Density of states near the Fermi level and Fermi velocity of crystals that contain tantalum: calculated values

The density of states near the Fermi level and Fermi velocity of 11 crystals that contain tantalum are given below. These values come from calculations with RPBE in GPAW. The crystal structures were relaxed beforehand with PBE. The mean atomic mass is not a calculated result. It follows directly from the chemical formula.

```
crystal  structure  DOS within 0.2 eV of the Fermi level (states/eV per atom)  mean Fermi velocity (×10⁵ m/s)  mean atomic mass (u)
TaW3          P2/m                                                      0.351                           7.442                   183
TaCdSb2       P3m1                                                      0.885                           1.632                   134
Ta2ZnGe       Pmmm                                                      0.477                           5.135                   125
TaAgRu2    Heusler                                                      1.375                           2.843                   123
TaNbP2       P-6m2                                                      0.606                           3.469                    84
TaGaGeC        R3m                                                      0.383                           6.850                    84
TaMoN2       P-3m1                                                      0.410                           5.987                    76
TaNbN2       P-6m2                                                      0.193                           4.270                    75
TaNbC2        R-3m                                                      0.349                           7.298                    74
TiTaVC         R3m                                                      1.002                           2.662                    73
TiTaSiC        R3m                                                      0.585                           4.383                    67
```

The highest Fermi velocity in the table belongs to TaW3, at 7.442 ×10⁵ m/s. The lowest belongs to TaCdSb2, at 1.632 ×10⁵ m/s. Compare any two crystals in the table. In most cases, the one with the higher Fermi velocity has the lower density of states near the Fermi level. TaGaGeC and TaNbN2 run against this tendency. Although TaGaGeC has the higher Fermi velocity (6.850 ×10⁵ m/s, compared with 4.270 ×10⁵ m/s for TaNbN2), its density of states near the Fermi level of 0.383 states/eV per atom is higher than the 0.193 states/eV per atom of TaNbN2.